Listed here are volume per atom and density for 11 crystals of space group P-6m2 that contain phosphorus. The values were obtained from calculations with PBEsol in VASP. The mean atomic mass is derived from the chemical formula rather than from the calculations.

```
crystal	volume per atom (Å³)	mean atomic mass (u)	density (g/cm³)
K4PCl	30.73	37.14	2.01
AlInP2	22.12	50.94	3.82
CrMoP2	13.06	52.47	6.67
Sc2InAs2P	26.27	64.26	4.06
Rb4PCl	34.93	68.05	3.24
CdGeAs4P2	18.74	68.33	6.05
MgAg6P4	16.81	72.31	7.14
Ta2Nb3P5	15.55	79.55	8.50
Y2BiP3	23.47	79.95	5.66
GaInSn4P2	23.39	90.17	6.40
Cs4PCl	38.87	99.68	4.26
```

In general, the volume per atom is smaller where the density is higher. Not all crystals follow this pattern. For Y2BiP3, the density is 5.66 g/cm³ and thus higher than the 3.82 g/cm³ of AlInP2, while the volume per atom of Y2BiP3 (23.47 Å³) is larger than that of AlInP2 (22.12 Å³).

Density is mean atomic mass divided by volume per atom. For Y2BiP3, the mean atomic mass is 79.95 u, against 50.94 u for AlInP2, and this difference outweighs the larger volume per atom of Y2BiP3. Y2BiP3 is therefore the denser. Averaged over the 3 crystals that contain chlorine, the density is 3.17 g/cm³. The remaining crystals average 6.04 g/cm³. The density increases steadily down the group in the series K4PCl 2.01 g/cm³, Rb4PCl 3.24 g/cm³, Cs4PCl 4.26 g/cm³, in which only one element is varied.